## Computed density of states near the Fermi level and substitution energy for copper-doped crystals that contain cobalt

This table contains density of states near the Fermi level and substitution energy of 9 copper-doped crystals that contain cobalt, computed at the PBE level with GPAW.

```
crystal      crystal structure                      defect  DOS within 0.4 eV of the Fermi level (states/eV per atom)  substitution energy (eV)
CoNiSi4                 P4/mmm  Cu-doped, cell of 24 atoms                                                        0.2                       1.6
Co3NiSi8                  Pmmm  Cu-doped, cell of 24 atoms                                                        0.2                       1.7
CoNi2RuSi8                Cmmm  Cu-doped, cell of 24 atoms                                                        0.2                       1.4
CoNi3Si8                  Pmmm  Cu-doped, cell of 24 atoms                                                        0.3                       1.9
CoSi2                 fluorite  Cu-doped, cell of 24 atoms                                                        0.3                       1.4
Al6Co2Ni3Ir             I4/mmm  Cu-doped, cell of 24 atoms                                                        0.5                       0.9
GaCo                 CsCl type  Cu-doped, cell of 32 atoms                                                        0.6                       0.6
CoTe2                     Pnnm  Cu-doped, cell of 24 atoms                                                        0.7                       0.5
Fe3Co2Ni                P4/mmm  Cu-doped, cell of 24 atoms                                                        0.9                       0.4
```

In general, the density of states near the Fermi level is lower where the substitution energy is higher. One exception is given by Cu-doped CoNi3Si8 and Cu-doped CoNi2RuSi8, with values of substitution energy of 1.9 eV and 1.4 eV and values of density of states near the Fermi level of 0.3 states/eV per atom and 0.2 states/eV per atom. Here the crystal with the higher substitution energy, Cu-doped CoNi3Si8, has the higher density of states near the Fermi level. The mean density of states near the Fermi level is 0.2 states/eV per atom for the 5 crystals that contain silicon and 0.7 states/eV per atom for all others. The defect energies refer to the pure elements as the source and sink of exchanged atoms. The defects are neutral.